# Calculated band gaps for crystals that contain gallium

For 12 crystals that contain gallium, band gaps were calculated with HSE06@PBE, using GPAW 26.7.0. The results are collected below. Structure relaxation had been done beforehand with PBE. Mean atomic mass follows from the formula alone and is not a result of the calculations.

| crystal | structure | mean atomic mass (u) | band gap (eV) |
|---|---|---|---|
| Al5Ga3N8 | P-4 | 29 | 4.32 |
| Mg3Zn3Al3GaO12 | Cm | 28 | 4.23 |
| Ga3AlN4 | Pm | 37 | 3.48 |
| AlGa3P4 | Cm | 45 | 2.14 |
| Ga4AsP3 | Cm | 56 | 1.95 |
| Al4Ga2SbAs4P | C222 | 58 | 1.64 |
| GaIn2P3 | Cmc2_1 | 65 | 1.53 |
| Ga3As2P | P6_3mc | 65 | 1.29 |
| GaBPN | P3m1 | 31 | 1.25 |
| GaInS2 | I222 | 62 | 0.75 |
| Ga2TeSe | Pbcm | 87 | 0.66 |
| Ga2TeS | Ima2 | 75 | 0.47 |

- In general, the band gap decreases as the mean atomic mass increases, though not in every case.
- The trend does not always hold. Ga4AsP3 has a higher mean atomic mass than GaBPN (56 u against 31 u), yet its band gap is larger: 1.95 eV compared with 1.25 eV.
- No crystal in the table exceeds the band gap of Al5Ga3N8, 4.32 eV, and none falls below that of Ga2TeS, 0.47 eV.
- The 5 crystals that contain aluminium have a mean band gap of 3.16 eV, the others one of 1.13 eV.